# Crystals that contain indium: minimum direct gap and effective electron mass

Here we collect the minimum direct gap and effective electron mass of 13 crystals that contain indium. The values come from calculations with PBEsol, run in CP2K. All structures were first relaxed with r2SCAN. The calculations here used those structures. The mean atomic mass is set by the formula of each crystal. The calculations do not affect it.

| crystal | minimum direct gap (eV) | mean atomic mass (u) | electron mass (mₑ) |
|---|---|---|---|
| YTaNbInO8 (P2) | 3.406 | 50 | 1.8 |
| Sc2AlInO6 (R3) | 3.891 | 33 | 0.5 |
| Al3In2P5 (R3m) | 1.458 | 47 | 0.3 |
| LaInSe3 (Pnma) | 0.877 | 98 | 0.3 |
| ScAlIn2O6 (R3) | 2.491 | 40 | 0.3 |
| Sc4InN5 (Immm) | 0.744 | 36 | 0.3 |
| AlGa2InO6 (R3) | 2.760 | 38 | 0.2 |
| In2O3 (C2/m) | 0.802 | 56 | 0.1 |
| In4Te5S (Cm) | 0.476 | 113 | 0.1 |
| AlGa2In2P5 (Cm) | 1.222 | 55 | 0.1 |
| AlGa2In3P6 (Pm) | 1.022 | 58 | 0.1 |
| ScIn5N6 (R3) | 0.539 | 59 | 0.1 |
| Al2In3As3P2 (R3m) | 0.554 | 69 | 0.1 |

In this table, the minimum direct gap of Sc2AlInO6 is the largest, at 3.891 eV. That of In4Te5S is the smallest, at 0.476 eV. The mean atomic mass tends to fall as the minimum direct gap rises. When the minimum direct gap is larger, the mean atomic mass is mostly lower.

YTaNbInO8 and Sc4InN5 break the pattern. The minimum direct gap is 3.406 eV for YTaNbInO8 and 0.744 eV for Sc4InN5. The mean atomic mass is 50 u for YTaNbInO8 and 36 u for Sc4InN5, so that of YTaNbInO8 is higher. Crystals that contain oxygen number 5. On average their minimum direct gap is 2.670 eV, against 0.862 eV for the others.